Below are 7 crystals that contain selenium. Their band gaps come from LDA+SOC calculations carried out in GPAW. A relaxation with r2SCAN preceded these calculations and fixed the structures. The formula alone fixes the mean atomic mass, so this column is not a calculated result. These results say nothing about whether each crystal can be made. Several exist only as calculated structures.

\begin{tabular}{lrrr}
\hline
crystal & structure & band gap (eV) & mean atomic mass (u) \\
\hline
Zn3TeSeS & P3m1 & 0.000 & 72.46 \\
ZrHfSe4 & R-3m & 0.000 & 97.60 \\
Cd3TeSeS & P3m1 & 0.000 & 95.98 \\
AlGaCu2Te2Se2 & C2 & 0.212 & 79.62 \\
Ge3TeSeS & P3m1 & 0.273 & 76.09 \\
AlGaCu2Se2S2 & C2 & 0.806 & 55.73 \\
Na3BSeS2 & C2/c & 2.216 & 31.84 \\
\hline
\end{tabular}

Comparing any two crystals, the one with the larger band gap usually has the lower mean atomic mass. For AlGaCu2Te2Se2 and Zn3TeSeS, the band gap is 0.212 eV and 0.000 eV, and the mean atomic mass is 79.62 u and 72.46 u. Here the crystal with the larger band gap has the higher mean atomic mass, against the tendency. Of the crystals listed, 4 contain tellurium. Their mean band gap is 0.121 eV, compared with 1.007 eV for the others.